## Numerical experiment: Young's modulus and Debye temperature of crystals of space group Pmmm

MEAM calculations in LAMMPS 22 Jul 2025 supplied the Young's modulus and Debye temperature of the 13 crystals of space group Pmmm in the following table. Only the mean atomic mass is not a computed value. It is given by the formula of each crystal.

```
crystal      Young's modulus (GPa)  elastic Debye temperature (K)  mean atomic mass (u)
CoCu3                        156.2                            379                    62
Mn2CoNi                      165.6                            406                    57
MnFe2Co2Ni7                  222.2                            469                    58
Fe2Co3Ni3                    238.8                            485                    58
MnCoNi2                      191.4                            434                    58
MnCo3                        192.8                            434                    58
Fe2CoNi5                     237.6                            486                    58
Mn3Co2Ni7                    192.6                            435                    58
Mn3Fe9Co4                    203.1                            456                    56
Mn2Fe3Co3                    167.8                            408                    57
MnFeNi2                      183.4                            429                    57
Mn2CoNi5                     192.8                            436                    58
Ni3Pd                        199.5                            405                    71
```

On the whole, the Young's modulus is higher where the Debye temperature is higher. MnCoNi2 and Ni3Pd do not fit the pattern. With 434 K, MnCoNi2 has a higher Debye temperature than Ni3Pd with 405 K, yet the Young's modulus of MnCoNi2 (191.4 GPa) is lower than that of Ni3Pd (199.5 GPa). Mn2CoNi and Ni3Pd are close in Debye temperature, at 406 K and 405 K, yet distinctly apart in Young's modulus, at 165.6 GPa and 199.5 GPa.